# Computed density, Fermi velocity and formation energy, crystals of space group P4/mmm

Below are 12 crystals of space group P4/mmm with their density, Fermi velocity and formation energy, all calculated with LDA using VASP.

| crystal | density (g/cm³) | mean Fermi velocity (×10⁵ m/s) | formation energy (eV/atom) |
|---|---|---|---|
| HfTaN2 | 15.03 | 10.3 | -1.7512 |
| Ga2IrRu | 13.54 | 6.5 | -0.4152 |
| ZnCd2Pt | 12.03 | 9.7 | -0.1313 |
| Cu3Ru | 10.41 | 4.4 | 0.1923 |
| CoCu3 | 9.66 | 3.6 | 0.0999 |
| TiNb3 | 8.09 | 4.0 | 0.0227 |
| VMoC2 | 7.56 | 5.7 | -0.2197 |
| TiTaAl2 | 7.48 | 4.2 | -0.3273 |
| TiNbN2 | 7.16 | 8.5 | -1.7136 |
| SrCuO2 | 6.06 | 6.8 | -2.0715 |
| ZnSnSeS | 5.95 | 8.4 | -0.4188 |
| GaCuS2 | 5.50 | 7.3 | -0.4451 |

Where the formation energy is higher, the Fermi velocity tends to be lower. ZnCd2Pt breaks this tendency: its formation energy is higher than that of SrCuO2 (-0.1313 eV/atom against -2.0715 eV/atom), yet its Fermi velocity is higher (9.7 ×10⁵ m/s against 6.8 ×10⁵ m/s). Of these, Cu3Ru has the highest formation energy (0.1923 eV/atom) and SrCuO2 the lowest formation energy (-2.0715 eV/atom).